**Computed maximum zone-centre phonon frequency without LO shift, volume per atom and Young's modulus of crystals of four elements**

This table holds the maximum zone-centre phonon frequency without LO shift, volume per atom and Young's modulus that I calculated for 19 crystals of four elements. The calculations were done with PET-OMat-S in UPET 0.3.1.

```
crystal,"max. phonon at Γ, no LO shift (cm⁻¹)",volume per atom (Å³),Young's modulus (GPa)
Mn2CdPdSb2 (R3m),186.9,22.685,22.13
MgCd2Te2Se (P3m1),240.7,33.402,37.04
Mn3Au2PtSb3 (P3m1),174.4,21.711,50.74
SrTiZnNi2 (Amm2),274.5,18.844,53.72
Mg3Zn2Se2S3 (Cm),345.2,23.324,57.11
Zn2Ni2SbAs (P4mm),222.4,15.253,67.28
AlGa3SbAs3 (Pm),340.2,25.305,87.20
SiGeSnN4 (Pm),969.5,13.301,137.77
TiCoNiSi2 (I-4m2),540.9,12.867,176.97
ScMn6Si3Sn3 (P-6m2),336.7,15.245,188.61
Ni2IrRuSi4 (Pm),416.7,13.232,198.40
Sr2TaVO6 (P4/mmm),791.5,13.050,198.91
MnFeNi5Pd (Pmm2),269.9,11.807,219.52
CoRu5Si2Ge (Amm2),440.9,13.443,233.91
HfMo2CN2 (P3m1),660.0,10.834,235.26
ZrHf2TaSi8 (C222),376.7,15.935,236.29
Y4Sc3AlN8 (P2/m),608.5,12.773,273.35
TiNb3CN3 (P4/mmm),553.5,10.833,338.08
ZrHfTi3N5 (Imm2),565.8,10.613,361.55
```

Crystals with a higher Young's modulus mostly have a higher maximum zone-centre phonon frequency without LO shift as well. ZrHf2TaSi8 and SiGeSnN4 are an exception. ZrHf2TaSi8 has the higher Young's modulus (236.29 GPa against 137.77 GPa). Yet its maximum zone-centre phonon frequency without LO shift is lower, at 376.7 cm⁻¹ against 969.5 cm⁻¹. The largest value of maximum zone-centre phonon frequency without LO shift in this set, 969.5 cm⁻¹, is that of SiGeSnN4. The smallest, 174.4 cm⁻¹, is that of Mn3Au2PtSb3.